Density, volume per atom and formation energy of crystals of space group P-3m1 that contain nitrogen

For 9 crystals of space group P-3m1 that contain nitrogen, the density, volume per atom and formation energy given below were calculated with PBEsol using GPAW.

| crystal | density (g/cm³) | volume per atom (Å³) | formation energy (eV/atom) |
|---|---|---|---|
| Ca2HN | 2.487 | 15.9 | −0.7883 |
| Ti4Al2CN | 4.240 | 13.3 | −1.0131 |
| BaHfN2O8 | 4.911 | 13.3 | −1.3831 |
| Ti2CN | 5.220 | 9.7 | −1.2301 |
| Zr4Al2CN | 5.598 | 16.5 | −0.9756 |
| Nb2MoN3 | 8.743 | 10.2 | −0.8780 |
| HfTiN2 | 9.767 | 10.8 | −1.5576 |
| Hf4Al2CN | 10.361 | 15.9 | −0.9480 |
| AlWN2 | 10.788 | 9.2 | −0.7404 |

No consistent connection between formation energy and density appears in the table. In the series Ti4Al2CN −1.0131 eV/atom, Zr4Al2CN −0.9756 eV/atom, Hf4Al2CN −0.9480 eV/atom, where one element moves down a group of the periodic table, the formation energy rises at each step.